Calculated change in volume per atom and distance to the site's neighbours of 19 point defects in crystals that contain selenium are given below. Method: MACE-MPA-0. Program: MACE.

<table>
<tr><th>crystal</th><th>crystal structure</th><th>defect</th><th>change in volume (%)</th><th>mean distance to neighbours (Å)</th></tr>
<tr><td>Ge4Te3Se</td><td>Pmc2_1</td><td>12.5% Sb</td><td>1.90</td><td>2.7336</td></tr>
<tr><td>Sn2PbSe2S</td><td>P3m1</td><td>25% Bi</td><td>1.51</td><td>2.9501</td></tr>
<tr><td>Zn8SeS7</td><td>Pm</td><td>6.25% Al</td><td>-0.40</td><td>2.3038</td></tr>
<tr><td>KFeSe2</td><td>C2/c</td><td>Mg-doped, cell of 32 atoms</td><td>4.80</td><td>2.5660</td></tr>
<tr><td>Cu3PSe4</td><td>I-42m</td><td>Sn-doped, cell of 40 atoms</td><td>1.89</td><td>2.5888</td></tr>
<tr><td>Rh3Pb2Se2</td><td>R-3m</td><td>Al-doped, cell of 28 atoms</td><td>-1.65</td><td>2.7402</td></tr>
<tr><td>GaInSe2</td><td>P4/mmm</td><td>As-doped, cell of 32 atoms</td><td>-1.27</td><td>2.8071</td></tr>
<tr><td>PtSnSe</td><td>P2_13</td><td>P-doped, cell of 24 atoms</td><td>-2.20</td><td>2.4446</td></tr>
<tr><td>Zn5Se2S3</td><td>I-4m2</td><td>Ga-doped, cell of 50 atoms</td><td>-0.12</td><td>2.3336</td></tr>
<tr><td>Cd4TeSe2S</td><td>Pm</td><td>12.5% As, +2.25% biaxial strain in the (010) plane</td><td>-0.02</td><td>2.6094</td></tr>
<tr><td>Ga2HgSe4</td><td>I-4</td><td>12.5% Bi</td><td>5.12</td><td>2.7647</td></tr>
<tr><td>ZnCdSeS</td><td>P3m1</td><td>Bi-doped, cell of 32 atoms</td><td>1.29</td><td>2.7518</td></tr>
<tr><td>GeSnTeSe</td><td>R3m</td><td>Sb-doped, cell of 28 atoms</td><td>-0.87</td><td>2.7824</td></tr>
<tr><td>MnSe</td><td>NiAs type</td><td>Ag-doped, cell of 36 atoms</td><td>0.84</td><td>2.8196</td></tr>
<tr><td>ZrSe2</td><td>P2_1/c</td><td>As-doped, cell of 24 atoms</td><td>-0.83</td><td>2.7998</td></tr>
<tr><td>Ti3SeS2</td><td>Cm</td><td>Hf-doped, cell of 36 atoms</td><td>0.97</td><td>2.5749</td></tr>
<tr><td>Ga2CuAgTe2Se2</td><td>C2</td><td>10% Zn</td><td>-0.06</td><td>2.5717</td></tr>
<tr><td>Bi2SeO2</td><td>I4/mmm</td><td>3.85% Ru</td><td>-0.18</td><td>2.5009</td></tr>
<tr><td>InMo3Se3</td><td>P6_3/m</td><td>16.7% Cl</td><td>2.87</td><td>2.6681</td></tr>
</table>

Sorting by change in volume per atom gives no clear pattern in distance to the site's neighbours. The largest change in volume per atom belongs to Ga2HgSe4 with 12.5% Bi, at 5.12 %. The smallest belongs to P-doped PtSnSe, at -2.20 %.